Here you find 18 films that contain arsenic with their mean nearest-neighbour distance, ionisation energy, surface energy and band gap, all calculated with r2SCAN using VASP 6.6.1.

```
crystal	crystal structure	film	mean nearest-neighbour distance (Å)	ionisation energy (eV)	surface energy (J/m²)	band gap (eV)
Sr3As4(010)	Fdd2	13.3 Å	2.77	3.477	0.6	0.866
SrAl2GaAs(11-20)	P3m1	4.2 Å	2.62	4.016	0.7	0.897
Ga3Sb2As(010)	Imm2	12.7 Å	2.52	4.766	0.6	0.570
Al3AsPN(010)	Imm2	5.5 Å	2.11	4.814	1.0	0.243
AlGa2SbAs2(100)	I-4m2	8.2 Å	2.48	4.989	0.7	1.019
In5Sb3As2(11-20)	R3m	4.5 Å	2.69	5.128	0.4	1.476
Al3Ga3Sb2As3P(010)	Cm	12.3 Å	2.45	5.177	0.7	1.111
AlIn2As3(100)	I-4m2	10.5 Å	2.54	5.197	0.7	1.091
GaAs(110)	zinc blende	6.1 Å	2.44	5.257	0.8	0.519
Al2GaAs3(010)	Imm2	12.1 Å	2.44	5.425	0.9	1.382
Ga2AsN(100)	Pmn2_1	5.4 Å	2.04	5.429	0.8	1.271
AlIn2AsP2(010)	Cm	10.3 Å	2.43	5.472	0.7	1.382
CdSnAs2(110)	I-42d	4.3 Å	2.56	5.489	0.5	1.304
Al3Ga2As5(11-20)	R3m	6.0 Å	2.44	5.501	0.9	0.614
AlAs(10-10)	wurtzite	14.0 Å	2.42	5.587	0.8	1.826
Al5As3P2(11-20)	R3m	4.0 Å	2.34	6.085	0.7	2.456
Al4AsP3(010)	Cm	3.9 Å	2.30	6.206	0.8	2.575
Al5AsP4(100)	Imm2	3.9 Å	2.29	6.210	0.8	2.580
```

The band gap ranges from 0.243 eV for Al3AsPN(010) up to 2.580 eV for Al5AsP4(100). As a rule, where the ionisation energy is higher, the band gap is larger too. Among the exceptions I count Al3Ga2As5(11-20) and In5Sb3As2(11-20). Here the crystal with the higher ionisation energy, Al3Ga2As5(11-20) (5.501 eV against 5.128 eV), has the smaller band gap (0.614 eV against 1.476 eV). GaAs(110) and SrAl2GaAs(11-20) likewise go against the trend. I get 5.257 eV and 4.016 eV for the ionisation energy of GaAs(110) and SrAl2GaAs(11-20), so GaAs(110) has the higher ionisation energy. Its band gap, however, is smaller: 0.519 eV for GaAs(110) and 0.897 eV for SrAl2GaAs(11-20).